## Calculated volume per atom and density for crystals of space group P4/mmm

Using Quantum ESPRESSO 7.5 with PBEsol, we computed the volume per atom and density of 17 crystals of space group P4/mmm. The table gives the values. The mean atomic mass in the table was taken from the formula, not calculated.

| crystal | mean atomic mass (u) | volume per atom (Å³) | density (g/cm³) |
|---|---|---|---|
| KNaTa2O6 | 52 | 12.380 | 7.0 |
| ZrInN2 | 59 | 12.434 | 7.8 |
| ZrHfC2 | 73 | 12.479 | 9.8 |
| Sr2HfTiO6 | 50 | 12.721 | 6.5 |
| Hf2Co4SiGe | 87 | 12.821 | 11.2 |
| Ba3Ti2SnO9 | 51 | 13.091 | 6.5 |
| FeNiPt2 | 126 | 13.178 | 15.9 |
| ZnRu2Ge | 85 | 13.297 | 10.6 |
| LaZnO2 | 59 | 13.547 | 7.2 |
| Ba2ScNbO6 | 51 | 13.829 | 6.1 |
| BaZr2SnO6 | 53 | 14.368 | 6.2 |
| TlCu4S3 | 69 | 16.605 | 6.9 |
| LiAu2N | 104 | 17.238 | 10.0 |
| YAl2Ni | 50 | 17.312 | 4.8 |
| Y2InPdSi4 | 64 | 18.058 | 5.9 |
| NiHg2 | 153 | 18.902 | 13.5 |
| KLiBr2 | 51 | 28.773 | 3.0 |

The density was highest for FeNiPt2 (15.9 g/cm³) and lowest for KLiBr2 (3.0 g/cm³). There was a general trend in the table for the mean atomic mass to be higher when the density was higher. The trend did not hold for KNaTa2O6 and Y2InPdSi4: KNaTa2O6 had the higher density (7.0 g/cm³, against 5.9 g/cm³ for Y2InPdSi4), but its mean atomic mass, 52 u, was lower than that of Y2InPdSi4, 64 u. Although the atoms of Y2InPdSi4 were heavier, it was the less dense of the two, because they took up more room: 18.058 Å³ per atom against 12.380 Å³ for KNaTa2O6. Averaged over the 3 crystals that contain nickel, the density was 11.4 g/cm³. For the remaining crystals the mean was 7.5 g/cm³.